Calculated minimum direct gap, electron affinity and ionisation energy of films with (11-20) faces

The following table contains the minimum direct gap, electron affinity and ionisation energy of 15 films with (11-20) faces. All values are calculated, using PBE+D3 in CP2K 2026.2. The crystal structures were relaxed beforehand with PBE.

```
crystal,crystal structure,film,minimum direct gap (eV),electron affinity (eV),ionisation energy (eV)
InCuO2(11-20),R-3m,5.0 Å,0.234,4.440,4.67
InAlSb2(11-20),R3m,6.8 Å,0.381,4.562,4.74
CaCd2As2(11-20),P-3m1,8.9 Å,0.400,3.867,4.27
CdSnSbP(11-20),R3m,8.7 Å,0.662,4.423,4.96
In3Sb2P(11-20),P3m1,6.8 Å,0.680,4.292,4.78
AlGaInN3(11-20),P3m1,8.2 Å,0.915,4.357,5.24
LiGaAsI(11-20),R3m,12.4 Å,1.085,3.949,5.03
Al2GaSb3(11-20),P3m1,4.4 Å,1.397,3.725,5.03
Cd5Te4S(11-20),R3m,6.9 Å,1.519,3.870,5.39
MgZn3O4(11-20),P3m1,8.2 Å,1.647,4.300,5.95
CdS(11-20),wurtzite,10.5 Å,1.719,4.339,6.06
Ga2AsP(11-20),R3m,4.0 Å,1.943,3.705,5.48
RbLaO2(11-20),R-3m,7.5 Å,2.063,1.088,3.15
ZnCdTeSe(11-20),R3m,4.4 Å,2.154,3.312,5.47
Al2O3(11-20),R-3c,7.2 Å,3.137,3.882,7.02
```

InAlSb2(11-20) shows the largest electron affinity, 4.562 eV, whereas RbLaO2(11-20) shows the smallest, 1.088 eV. A larger minimum direct gap generally goes together with a smaller electron affinity in this table. CdS(11-20) and CaCd2As2(11-20) run against this tendency. CdS(11-20) has the larger minimum direct gap of the two (1.719 eV against 0.400 eV), yet its electron affinity is larger (4.339 eV against 3.867 eV).